### Electron affinity, minimum direct gap and ionisation energy in films with (110) faces

We use GPAW 26.7.0 to calculate, with HSE06@PBE, the electron affinity, minimum direct gap and ionisation energy of 13 films with (110) faces. The table collects the results. The structures come from an earlier relaxation with PBEsol.

\begin{tabular}{lrrrrr}
\hline
crystal & crystal structure & film & electron affinity (eV) & minimum direct gap (eV) & ionisation energy (eV) \\
\hline
Li3Sb(110) & Fm-3m & 11.5 Å & 2.869 & 1.397 & 4.27 \\
AlGaO3(110) & C2/m & 8.7 Å & 3.681 & 4.408 & 8.07 \\
BeO(110) & P4\_2/mnm & 8.2 Å & 1.443 & 7.047 & 8.49 \\
Na2PS3(110) & C2/m & 11.1 Å & 1.728 & 4.316 & 5.71 \\
KNaCl2(110) & – & 9 Å, Na at the surface & 1.922 & 5.444 & 7.37 \\
GaP(110) & zinc blende & 15.4 Å & 3.990 & 2.409 & 5.74 \\
SnO2(110) & rutile & 13.5 Å & 6.562 & 2.375 & 8.87 \\
CdS(110) & zinc blende & 10.3 Å & 4.116 & 2.483 & 6.60 \\
AlSb(110) & zinc blende & 17.4 Å & 3.956 & 1.781 & 5.13 \\
CdTe(110) & zinc blende & 9.2 Å & 3.495 & 2.170 & 5.67 \\
PbSe(110) & rock salt & 17.5 Å & 3.849 & 1.115 & 4.96 \\
Cd5Te2S3(110) & – & 10 Å, Te at the surface & 3.730 & 1.632 & 5.36 \\
GaAlP2(110) & Pmc2\_1 & 10.0 Å & 3.611 & 2.355 & 5.93 \\
\hline
\end{tabular}

We find the highest ionisation energy for SnO2(110), at 8.87 eV, and the lowest ionisation energy for Li3Sb(110), at 4.27 eV. The minimum direct gap and the ionisation energy mostly go up together in this table. The tendency fails for Na2PS3(110) against SnO2(110): the minimum direct gap of Na2PS3(110) is larger (4.316 eV versus 2.375 eV), and still its ionisation energy is lower (5.71 eV versus 8.87 eV). With a minimum direct gap of 2.375 eV for SnO2(110) and 2.355 eV for GaAlP2(110), the two are close. Their ionisation energy is not: 8.87 eV and 5.93 eV.